For 9 crystals of space group Im-3m I ran LDA calculations in VASP 6.6.1. The table gives the resulting lattice parameter a and effective electron mass.

| crystal | a (Å) | electron mass (mₑ) |
|---|---|---|
| CsK3Cl4 | 7.5162 | 0.386 |
| Cs3KCl4 | 7.8361 | 0.439 |
| MoTe3O12 | 7.5173 | 0.335 |
| Ba4Zr3HfO12 | 8.3035 | 0.458 |
| Ba4Zr3SnO12 | 8.2890 | 0.620 |
| Ba4Zr3PbO12 | 8.3587 | 0.373 |
| Ba4ZrPb3O12 | 8.4453 | 0.244 |
| Rb4CaCd3Cl12 | 10.2429 | 0.335 |
| Rb4Ca3CdCl12 | 10.3755 | 0.451 |

The effective electron mass and the lattice parameter a show no clear connection here. The effective electron mass is largest for Ba4Zr3SnO12, with 0.620 mₑ, and smallest for Ba4ZrPb3O12, with 0.244 mₑ.